Table of maximum atomic spin moment and formation energy for crystals of space group R-3

For 10 crystals of space group R-3, we calculated the maximum atomic spin moment and formation energy with PBE+U, using VASP. The results are collected in the table. The mean atomic mass in the table is not a result of the calculations. It follows directly from the chemical formula.

| crystal | max. spin moment of an atom (μB) | mean atomic mass (u) | formation energy (eV/atom) |
|---|---|---|---|
| Cr7PbO12 | 3.0 | 38 | −2.088 |
| KLuFe6O8 | 3.7 | 42 | −1.791 |
| V2Ni2PbO8 | 1.8 | 43 | −1.914 |
| LiNiF3 | 1.8 | 25 | −2.677 |
| NaCr8O13 | 2.9 | 29 | −2.206 |
| EuB2Se4 | 6.8 | 70 | −0.900 |
| NaV4Fe3O12 | 3.7 | 29 | −2.127 |
| GdAg3Cl6 | 6.8 | 69 | −1.548 |
| Mn4Co3PbO12 | 4.0 | 40 | −1.610 |
| Gd3InO6 | 6.8 | 68 | −3.397 |

The maximum atomic spin moment and the mean atomic mass tend to move together in this table, although not every pair of crystals follows the pattern. One exception is NaV4Fe3O12, whose maximum atomic spin moment of 3.7 μB is larger than the 1.8 μB of V2Ni2PbO8, whilst its mean atomic mass, 29 u, is lower than 43 u. The 3 crystals that contain lead have a mean maximum atomic spin moment of 2.9 μB, the others one of 4.6 μB.